# Bulk modulus, elastic constant C44 and elastic constant C11 of elemental crystals

The table lists bulk modulus, elastic constant C44 and elastic constant C11 for 10 elemental crystals. All values were calculated with optB86b-vdW in VASP 6.6.1.

\begin{tabular}{lrrr}
\hline
crystal & bulk modulus (GPa) & C44 (GPa) & C11 (GPa) \\
\hline
Na (bcc) & 8 & 6.12 & 9 \\
Pd (hcp) & 186 & 29.44 & 253 \\
Ge (diamond) & 61 & 50.87 & 102 \\
Ta (bcc) & 205 & 78.65 & 280 \\
Cu (fcc) & 150 & 83.25 & 187 \\
Mn (bcc) & 295 & 124.08 & 322 \\
Ni (fcc) & 211 & 135.11 & 294 \\
W (bcc) & 322 & 141.92 & 544 \\
Ru (fcc) & 328 & 250.16 & 494 \\
C (diamond) & 436 & 557.16 & 1046 \\
\hline
\end{tabular}

- The elastic constant C11 and the bulk modulus tend to rise together. Crystals with a higher elastic constant C11 mostly have a higher bulk modulus.
- Compare W with Ru. The elastic constant C11 of W is higher, at 544 GPa against 494 GPa. The bulk modulus of W is lower, at 322 GPa against 328 GPa. This breaks the trend.
- The elastic constant C11 spans from 9 GPa for Na to 1046 GPa for C.